# Crystals of space group R-3m that contain carbon: mean nearest-neighbour distance, Young's modulus, band gap and density

Listed below are mean nearest-neighbour distance, Young's modulus, band gap and density of 13 crystals of space group R-3m that contain carbon. All values were calculated with PBEsol using Quantum ESPRESSO.

\begin{tabular}{lrrrr}
\hline
crystal & mean nearest-neighbour distance (Å) & Young's modulus (GPa) & band gap (eV) & density (g/cm³) \\
\hline
CaCN2 & 1.536 & 54 & 3.533 & 2.333 \\
ZnCN2 & 1.465 & 89 & 1.987 & 4.176 \\
Sc4C3 & 2.177 & 112 & 0.190 & 3.272 \\
Ti2AsC & 2.266 & 124 & 0.000 & 5.783 \\
Ga4C3 & 2.005 & 250 & 0.206 & 6.100 \\
Zr2PC & 2.422 & 293 & 0.000 & 6.144 \\
GeC & 1.778 & 314 & 0.419 & 5.734 \\
Ti2CO & 2.110 & 368 & 0.000 & 5.255 \\
TaAlC2 & 2.173 & 376 & 0.000 & 9.326 \\
Zr2CN & 2.304 & 440 & 0.000 & 7.052 \\
TaSiC2 & 2.091 & 458 & 0.000 & 9.997 \\
ZrTaC2 & 2.252 & 500 & 0.000 & 10.478 \\
TiTaC2 & 2.179 & 537 & 0.000 & 10.053 \\
\hline
\end{tabular}

At the ends of the Young's modulus range stand CaCN2, with 54 GPa, and TiTaC2, with 537 GPa. Where the density is higher, the Young's modulus is mostly higher too.

The tendency fails for Ga4C3 and Ti2CO: density 6.100 g/cm³ against 5.255 g/cm³, Young's modulus 250 GPa against 368 GPa. The crystal with the higher density, Ga4C3, has the lower Young's modulus. Split by whether they contain tantalum, the crystals give mean Young's moduli of 468 GPa for the 4 that do and 227 GPa for the others.